### Calculated values of substitution energy and distance to the site's neighbours for a set of cadmium-doped crystals

Here you will find 16 cadmium-doped crystals together with their substitution energy and distance to the site's neighbours. Every value comes from a PBE calculation run in VASP.

\begin{tabular}{lrrrr}
\hline
crystal & crystal structure & defect & substitution energy (eV) & mean distance to neighbours (Å) \\
\hline
LaTl3 & Cu3Au type & Cd-doped, cell of 32 atoms & 0.13 & 3.44 \\
GaTe & NiAs type & Cd-doped, cell of 36 atoms & -0.04 & 3.03 \\
Pt & fcc & Cd-doped, cell of 27 atoms & -0.69 & 2.82 \\
AlGa2Sb3 & Cm & Cd-doped, cell of 24 atoms & 0.62 & 2.79 \\
GaAlSb2 & Cm & Cd-doped, −1.5\% biaxial strain in the (11-20) plane, cell of 32 atoms & 0.66 & 2.77 \\
LiZn & Fd-3m & Cd-doped, cell of 32 atoms & 0.02 & 2.76 \\
AlIr & P3m1 & Cd-doped, −3\% biaxial strain in the (0001) plane, cell of 32 atoms & 2.27 & 2.75 \\
Li2S & antifluorite & Cd-doped, cell of 48 atoms & 3.38 & 2.73 \\
CsAl3 & I-4m2 & Cd-doped, cell of 24 atoms & 0.07 & 2.73 \\
GaInCu2Se4 & I-4 & Cd-doped, cell of 32 atoms & 0.45 & 2.65 \\
Al3As2P & Cm & Cd-doped, cell of 36 atoms & 1.70 & 2.59 \\
GaInSeS & – & Cd-doped, sheet, cell of 36 atoms & 1.02 & 2.58 \\
LiNbO3 & R-3 & Cd-doped, cell of 40 atoms & 3.65 & 2.31 \\
AlInO3 & R32 & Cd-doped, cell of 40 atoms & 2.70 & 2.30 \\
AlGaIn2O6 & R3 & Cd-doped, cell of 40 atoms & 6.55 & 2.26 \\
InF3 & R-3c & Cd-doped, cell of 32 atoms & 4.26 & 2.18 \\
\hline
\end{tabular}

The largest distance to the site's neighbours in this set belongs to Cd-doped LaTl3 (3.44 Å). The smallest belongs to Cd-doped InF3 (2.18 Å). On the whole, substitution energy and distance to the site's neighbours move in opposite directions here: a higher substitution energy usually comes with a smaller distance to the site's neighbours. One exception is Cd-doped GaAlSb2. Its substitution energy is higher than that of Cd-doped CsAl3 (0.66 eV against 0.07 eV), yet its distance to the site's neighbours is larger (2.77 Å against 2.73 Å). The 3 crystals that contain oxygen have a mean distance to the site's neighbours of 2.29 Å. The others average 2.76 Å. All defects here carry no charge. Their energies refer to atoms exchanged with the pure elements.